A table of change in volume per atom, substitution energy and distance to the site's neighbours for bismuth-doped crystals

Here we look at 8 bismuth-doped crystals. For each one, the table gives the change in volume per atom, substitution energy and distance to the site's neighbours as calculated with MACE-MPA-0 using MACE.

```
crystal      crystal structure                      defect  change in volume (%)  substitution energy (eV)  mean distance to neighbours (Å)
Ba2TiSnO6                Fm-3m  Bi-doped, cell of 40 atoms                 2.726                     2.459                           2.2193
Al                         hcp  Bi-doped, cell of 48 atoms                 2.700                     1.500                           3.0210
Zn3Cd3Se2S4               P3m1  Bi-doped, cell of 36 atoms                 1.402                     1.458                           2.8210
Al2HgS4                 spinel  Bi-doped, cell of 28 atoms                 2.756                     0.952                           2.6435
Zn2Sn3O8                P6_3mc  Bi-doped, cell of 26 atoms                 9.805                     0.688                           2.4379
CdHgTeS                     P2  Bi-doped, cell of 24 atoms                 0.547                     0.670                           2.9580
ZnCuAgSnSe4                I-4  Bi-doped, cell of 32 atoms                 1.342                     0.621                           2.8166
SiSn                       R3m  Bi-doped, cell of 32 atoms                 0.559                     0.448                           2.8863
```

The largest distance to the site's neighbours belongs to Bi-doped Al, at 3.0210 Å. At the other end sits Bi-doped Ba2TiSnO6, whose distance to the site's neighbours of 2.2193 Å is the smallest in the table. Next, compare change in volume per atom and distance to the site's neighbours. In this table, a larger change in volume per atom usually goes along with a smaller distance to the site's neighbours. Not every pair follows it. Compare Bi-doped Al and Bi-doped ZnCuAgSnSe4: the change in volume per atom of Bi-doped Al is 2.700 %, that of Bi-doped ZnCuAgSnSe4 is 1.342 %, but for the distance to the site's neighbours we find 3.0210 Å for Bi-doped Al and 2.8166 Å for Bi-doped ZnCuAgSnSe4, so the distance to the site's neighbours of Bi-doped Al is larger. On average, the distance to the site's neighbours is 2.5900 Å for the 4 crystals that contain tin and 2.8609 Å for the remaining ones.

All defects here are neutral. Their energies refer to atoms exchanged with the pure elements.